**Substitution energy and change in volume per atom across nitrogen-doped crystals that contain sulfur**

For 10 nitrogen-doped crystals that contain sulfur, the table gives substitution energy and change in volume per atom. Everything in it was computed with PBE in VASP.

| crystal | crystal structure | defect | substitution energy (eV) | change in volume (%) |
|---|---|---|---|---|
| Ti2CS | P6_3/mmc | N-doped, cell of 32 atoms | -1.3 | -0.304 |
| Zr2CS | P6_3/mmc | N-doped, cell of 32 atoms | -1.1 | -0.401 |
| Hf2S | P6_3/mmc | N-doped, cell of 24 atoms | 0.8 | -2.236 |
| MgSn2Se2S | P-3m1 | N-doped, cell of 24 atoms | 2.6 | -1.608 |
| Sn2SeS3 | Imm2 | N-doped, cell of 24 atoms | 2.7 | -1.701 |
| Zn2SeS | P6_3mc | N-doped, cell of 32 atoms | 3.2 | -3.175 |
| ZnS | wurtzite | N-doped, cell of 36 atoms | 3.2 | -2.879 |
| ZnCdSeS | P3m1 | N-doped, −1% biaxial strain in the (0001) plane, cell of 36 atoms | 3.4 | -1.290 |
| Cd4HgS5 | R3m | N-doped, cell of 30 atoms | 3.7 | -2.980 |
| Li5CuSO2 | P4/mmm | N-doped, cell of 36 atoms | 4.7 | -3.073 |

Of all the crystals listed, N-doped Li5CuSO2 has the highest substitution energy and N-doped Ti2CS the lowest substitution energy: 4.7 eV and -1.3 eV, respectively. As a rule, a higher substitution energy goes along with a smaller change in volume per atom in this table, though it doesn't hold for every pair. A case that breaks the pattern is N-doped ZnCdSeS. Its substitution energy is higher than that of N-doped Hf2S (3.4 eV vs. 0.8 eV), and still its change in volume per atom is larger, -1.290 % against -2.236 % for N-doped Hf2S. The defects are neutral, and their energies refer to atoms exchanged with the pure elements.